# Volume per atom and density: results for crystals of space group Pm

Calculations with PET-OMAD-S in UPET 0.3.1 gave volume per atom and density for 12 crystals of space group Pm, as tabulated below. Mean atomic mass is taken from the formula and is not an output of the calculations.

\begin{tabular}{lrrr}
\hline
crystal & volume per atom (Å³) & mean atomic mass (u) & density (g/cm³) \\
\hline
Zr3TiNb2N6 & 10.956 & 49.3 & 7.5 \\
Sc4Ga3BN8 & 11.951 & 32.0 & 4.4 \\
HfSi2N4 & 12.242 & 41.5 & 5.6 \\
BaSrTi2O6 & 12.262 & 41.7 & 5.6 \\
ZnSnN2 & 13.547 & 53.0 & 6.5 \\
Pd4SiGe3 & 15.488 & 84.0 & 9.0 \\
Al2Ga2InAs3P2 & 22.755 & 59.5 & 4.3 \\
AlGaSbP & 24.227 & 62.4 & 4.3 \\
Zn2Cd4Se3S3 & 24.455 & 76.1 & 5.2 \\
GaInSbAs & 28.429 & 95.3 & 5.6 \\
Al4Ga3In3Sb10 & 30.488 & 94.0 & 5.1 \\
MgZn2CdTe4 & 30.826 & 97.2 & 5.2 \\
\hline
\end{tabular}

- Volume per atom generally follows mean atomic mass: crystals whose mean atomic mass is higher mostly have a larger volume per atom.
- Compare Zr3TiNb2N6 and HfSi2N4: Zr3TiNb2N6 has the higher mean atomic mass (49.3 u, 41.5 u), yet its volume per atom of 10.956 Å³ is smaller than that of HfSi2N4, 12.242 Å³.
- Another exception: Pd4SiGe3 has a higher mean atomic mass than AlGaSbP (84.0 u versus 62.4 u), while its volume per atom is smaller (15.488 Å³ versus 24.227 Å³).
- Volume per atom is largest for MgZn2CdTe4 (30.826 Å³) and smallest for Zr3TiNb2N6 (10.956 Å³).
- Mean volume per atom is 12.174 Å³ for the 4 crystals that contain nitrogen and 23.616 Å³ for the rest.

Whether each of these crystals can actually be made is not settled by calculations of this kind. Some of them exist only on paper.